The following table contains densities for 17 crystals that contain strontium. The values were calculated with MACE at the MACE-MPA-0 level. Mean atomic masses are obtained from the formulas alone and were not calculated.

| crystal | structure | density (g/cm³) | mean atomic mass (u) |
|---|---|---|---|
| BaSrHf2O6 | Cmmm | 7.768 | 68 |
| SrPd2Sb2 | I4/mmm | 7.443 | 109 |
| SrRu2As2 | I4/mmm | 7.181 | 88 |
| SrLaGaO4 | I4mm | 6.275 | 51 |
| Sr3PbO4 | Pm-3m | 6.228 | 67 |
| SrTiTe3 | P6_3/mmc | 5.665 | 104 |
| Sr2TaAlSe6 | C2/m | 5.579 | 86 |
| BaSrTi2O6 | Cm | 5.364 | 42 |
| BaSrTi2O6 | Imm2 | 5.359 | 42 |
| SrZn2As2 | P-3m1 | 5.308 | 74 |
| SrGeSe3 | cubic perovskite | 4.871 | 79 |
| SrGa2Se4 | Cccm | 4.623 | 78 |
| Sr2TaAlS6 | C2/m | 4.366 | 58 |
| Sr2CuBrO2 | R-3m | 4.267 | 58 |
| Sr2Ge | Pnma | 4.085 | 83 |
| SrCaMg2O8 | P-1 | 3.506 | 25 |
| Rb3Sr | Cu3Au type | 1.757 | 86 |

For these crystals, the mean atomic mass cannot be judged from the density, as no clear trend is seen. The density ranges from 1.757 g/cm³ for Rb3Sr to 7.768 g/cm³ for BaSrHf2O6.